Given below are longitudinal speed of sound, density of states near the Fermi level and Poisson's ratio of 6 crystals that contain lead, as calculated with PBE using CP2K.

```
crystal     structure  longitudinal speed of sound (km/s)  DOS within 0.2 eV of the Fermi level (states/eV per atom)  Poisson's ratio
SiPb3             R3m                                2.56                                                       0.26             0.34
LiPb        CsCl type                                2.48                                                       0.34             0.33
Ge3Sn3Pb4        Imm2                                2.87                                                       0.20             0.29
Pt3Pb      Cu3Au type                                3.58                                                       0.31             0.38
Ge3Pb           P-6m2                                3.55                                                       0.16             0.27
GePb         wurtzite                                3.00                                                       0.15             0.28
```

At 0.34 states/eV per atom, the density of states near the Fermi level of LiPb is the highest in the table. The lowest is that of GePb, at 0.15 states/eV per atom. A tendency is seen: as the density of states near the Fermi level rises, the Poisson's ratio mostly rises with it. Compare LiPb (density of states near the Fermi level 0.34 states/eV per atom, Poisson's ratio 0.33) with SiPb3 (density of states near the Fermi level 0.26 states/eV per atom, Poisson's ratio 0.34). LiPb has the higher density of states near the Fermi level, yet the lower Poisson's ratio.